Worked example: volume per atom, lattice parameter c and band gap for crystals of space group Pmc2_1

Below are 11 crystals of space group Pmc2_1. Their volume per atom, lattice parameter c and band gap were computed at the WC level with SIESTA 5.4.2.

```
crystal	volume per atom (Å³)	c (Å)	band gap (eV)
FeCoB2	7.7	5.220	0.00
FeNiB2	7.8	5.209	0.00
FePtB2	9.2	5.622	0.00
Zn3MoN4	12.4	5.347	0.38
Ni2SiGe	12.6	5.278	0.00
Ni3PtGe4	14.1	5.514	0.00
Pt2SiGe	15.8	5.709	0.00
HfTiO4	17.8	5.971	2.87
GaAlP2	20.7	6.370	1.33
AlGaAsP	21.9	6.492	1.33
GaAlAs2	23.2	6.622	0.97
```

For GaAlAs2 the volume per atom is 23.2 Å³, the largest value in the table. For FeCoB2 it is 7.7 Å³, the smallest value. Next we compare the volume per atom with the lattice parameter c. Crystals with a larger volume per atom mostly have a larger lattice parameter c as well.

Ni2SiGe and FePtB2 run against this tendency. Although Ni2SiGe has the larger volume per atom (12.6 Å³, compared with 9.2 Å³ for FePtB2), its lattice parameter c of 5.278 Å is smaller than the 5.622 Å of FePtB2. The mean volume per atom depends on the group. It is 21.9 Å³ for the 3 crystals that contain gallium. It is 12.2 Å³ for those that do not.